### Aluminium-doped crystals and their substitution energy, density of states near the Fermi level and change in volume per atom

The table below lists the substitution energy, density of states near the Fermi level and change in volume per atom of 16 aluminium-doped crystals, as calculated with r2SCAN in the unnamed code.

| crystal | crystal structure | defect | substitution energy (eV) | DOS within 0.4 eV of the Fermi level (states/eV per atom) | change in volume (%) |
|---|---|---|---|---|---|
| GeSn2C | Cm | Al-doped, cell of 36 atoms | -0.919 | 0.1 | -1.6 |
| Si2GeSnC2 | P3m1 | Al-doped, cell of 36 atoms | 0.046 | 0.1 | -0.1 |
| Ge7Sn | Amm2 | Al-doped, cell of 32 atoms | -0.071 | 0.1 | -1.3 |
| Si2Ge2SnC | Cm | Al-doped, cell of 36 atoms | -1.179 | 0.1 | -1.7 |
| Mg2Pd3Si | R-3m | Al-doped, cell of 24 atoms | 0.028 | 0.3 | 0.8 |
| TiTa2Si2 | P4/mbm | Al-doped, cell of 30 atoms | 0.892 | 0.3 | 0.6 |
| WSiC2 | P3m1 | Al-doped, cell of 48 atoms | -0.043 | 0.3 | 0.7 |
| WMoSi2C4 | P3m1 | Al-doped, cell of 32 atoms | 0.571 | 0.4 | 0.8 |
| MoSiC2 | P6_3mc | Al-doped, cell of 32 atoms | 0.105 | 0.4 | 0.8 |
| Ba2IrO4 | I4/mmm | Al-doped, cell of 35 atoms | -6.255 | 0.4 | -1.0 |
| WN | WC type | Al-doped, cell of 36 atoms | -1.988 | 0.5 | -0.7 |
| Fe2CoGe | F-43m | Al-doped, cell of 32 atoms | -0.627 | 0.6 | 0.2 |
| Ti10Si3Ge3 | P-62m | Al-doped, cell of 32 atoms | 1.269 | 0.7 | 0.8 |
| TiPt3 | Cu3Au type | Al-doped, cell of 32 atoms | 0.260 | 0.8 | -0.1 |
| Ti | hcp | Al-doped, cell of 36 atoms | -1.006 | 1.1 | -0.4 |
| Rh | fcc | Al-doped, cell of 27 atoms | -1.933 | 1.3 | -0.1 |

A tendency can be seen in the table: a higher substitution energy mostly comes with a larger change in volume per atom. Al-doped Ge7Sn and Al-doped Rh form an exception: with substitution energy values of -0.071 eV and -1.933 eV, the change in volume per atom of Al-doped Ge7Sn (-1.3 %) is smaller than that of Al-doped Rh (-0.1 %). The 4 crystals that contain tin have a mean change in volume per atom of -1.2 %, while the others have one of 0.2 %.

The defects are neutral, and their energies refer to atoms exchanged with the pure elements.